Crystals of three elements: Fermi velocity and mean nearest-neighbour distance

For 9 crystals of three elements we have calculated the Fermi velocity and mean nearest-neighbour distance with LDA, and the runs were done in Quantum ESPRESSO 7.5. The results are tabulated below.

<table>
<tr><th>crystal</th><th>structure</th><th>mean Fermi velocity (×10⁵ m/s)</th><th>mean nearest-neighbour distance (Å)</th></tr>
<tr><td>LiIn2Pt</td><td>Heusler</td><td>11.0</td><td>2.788</td></tr>
<tr><td>AgSbTe2</td><td>R-3m</td><td>8.1</td><td>2.937</td></tr>
<tr><td>TaWMo</td><td>Fmm2</td><td>8.1</td><td>2.696</td></tr>
<tr><td>YInPd2</td><td>Heusler</td><td>6.7</td><td>2.866</td></tr>
<tr><td>NiAu2Sn</td><td>Heusler</td><td>6.5</td><td>2.750</td></tr>
<tr><td>NbMoN2</td><td>Pmm2</td><td>4.7</td><td>2.174</td></tr>
<tr><td>VMoC2</td><td>P-3m1</td><td>3.2</td><td>2.111</td></tr>
<tr><td>HfMoN2</td><td>P-6m2</td><td>3.0</td><td>2.165</td></tr>
<tr><td>Ti2AlRu</td><td>P4/mmm</td><td>2.3</td><td>2.636</td></tr>
</table>

On the whole, crystals with a higher Fermi velocity also have a larger mean nearest-neighbour distance. The tendency is not without exceptions. VMoC2 goes against this: its Fermi velocity is higher than that of Ti2AlRu (3.2 ×10⁵ m/s against 2.3 ×10⁵ m/s), yet its mean nearest-neighbour distance is smaller (2.111 Å against 2.636 Å). The largest mean nearest-neighbour distance in the table belongs to AgSbTe2 (2.937 Å), and the smallest to VMoC2 (2.111 Å).